Calculated change in volume per atom and distance to the site's neighbours of point defects in crystals that contain tungsten

Calculations with EAM in LAMMPS gave the change in volume per atom and distance to the site's neighbours of 9 point defects in crystals that contain tungsten, which are listed in the table.

| crystal | crystal structure | defect | change in volume (%) | mean distance to neighbours (Å) |
|---|---|---|---|---|
| WMo2 | C2/m | 4.17% Pb | 2.273 | 2.8340 |
| WMo3 | Immm | 16.7% Ta | 1.514 | 2.7444 |
| Ta3WMo2 | Amm2 | 12.5% Ag | 0.772 | 2.9998 |
| WMo | Pmm2 | Zr-doped, cell of 32 atoms | 0.749 | 2.7774 |
| TaWMo2 | P2/m | 12.5% Zr | 0.540 | 2.8013 |
| WMo5 | P2/m | 25% Ta | 0.345 | 2.7359 |
| W | bcc | 12.5% Mo | 0.122 | 2.7420 |
| TaCo6W | P-6m2 | 5.56% Ni, +0.75% biaxial strain in the (0001) plane | -0.047 | 2.5532 |
| TaW | Cmmm | 12.5% Fe | -1.668 | 2.7309 |

Ta3WMo2 with 12.5% Ag had the largest distance to the site's neighbours, at 2.9998 Å, and TaCo6W with 5.56% Ni the smallest, at 2.5532 Å. Crystals with a larger change in volume per atom mostly had a larger distance to the site's neighbours as well. Against this, WMo3 with 16.7% Ta had a larger change in volume per atom than TaWMo2 with 12.5% Zr (1.514 % and 0.540 %), while its distance to the site's neighbours was smaller (2.7444 Å and 2.8013 Å).